Values of elastic constants C44 for crystals that contain selenium

Below are 17 crystals that contain selenium with their elastic constants C44. The values come from calculations with PET-MAD-S 1.6, run in UPET. The mean atomic mass needs no calculation. The formula alone fixes it.

```
crystal       structure  C44 (GPa)  mean atomic mass (u)
SrLi4Se2Cl2      P4/mmm        5.5                 38.25
Na2WSe4          spinel        9.2                 77.96
Cd4Hg3Te6Se         R3m        9.6                135.43
ZnCd3Te3Se          R3m       10.3                108.05
Cd3HgTe2Se2        P3m1       10.6                118.87
Cd6Hg2Te6SeS        R3m       10.9                122.02
CdSnTeSe           P3m1       11.6                109.42
HgSe           wurtzite       12.0                139.78
Ge4Te3SeS4          R3m       13.7                 73.38
CuPb4Se4S4          R3m       13.8                102.81
La4ZnHgSe8          I-4       14.4                103.81
Zn5Te4Se            R3m       22.1                 91.63
Sr3GeSe4          Pm-3m       22.3                 81.42
GeSe          rock salt       22.9                 75.80
GaCuSeS            P3m1       24.3                 61.08
SnPb3Te2Se2         R3m       32.5                144.18
Mg3PbTe2Se2         R3m       33.3                 86.66
```

Sorting these crystals by elastic constant C44 gives no clear order in mean atomic mass. At 33.3 GPa, the elastic constant C44 of Mg3PbTe2Se2 is the highest here. The elastic constant C44 of SrLi4Se2Cl2, 5.5 GPa, is the lowest.